Using GPAW at the PBE level, we have calculated the maximum zone-centre phonon frequency without LO shift, mean nearest-neighbour distance and lattice parameter b of 7 crystals of space group Cmcm that contain silicon. The results are collected in the table below.

\begin{tabular}{lrrr}
\hline
crystal & max. phonon at Γ, no LO shift (cm⁻¹) & mean nearest-neighbour distance (Å) & b (Å) \\
\hline
BaSi & 321.5 & 2.962 & 12.1473 \\
YSi & 334.4 & 2.729 & 10.5547 \\
SiGe3 & 382.1 & 2.432 & 11.3519 \\
CaSi & 368.2 & 2.772 & 10.7585 \\
SrSi & 334.2 & 2.881 & 11.3960 \\
Si & 518.2 & 2.356 & 10.7616 \\
MoSiGe & 358.6 & 2.643 & 8.0742 \\
\hline
\end{tabular}

The highest maximum zone-centre phonon frequency without LO shift in the table belongs to Si (518.2 cm⁻¹), and the lowest to BaSi (321.5 cm⁻¹). A higher maximum zone-centre phonon frequency without LO shift is, for the most part, accompanied by a smaller mean nearest-neighbour distance. One exception is CaSi relative to YSi. The maximum zone-centre phonon frequency without LO shift is 368.2 cm⁻¹ for CaSi and 334.4 cm⁻¹ for YSi, but the mean nearest-neighbour distance of CaSi, 2.772 Å, is larger than the 2.729 Å of YSi.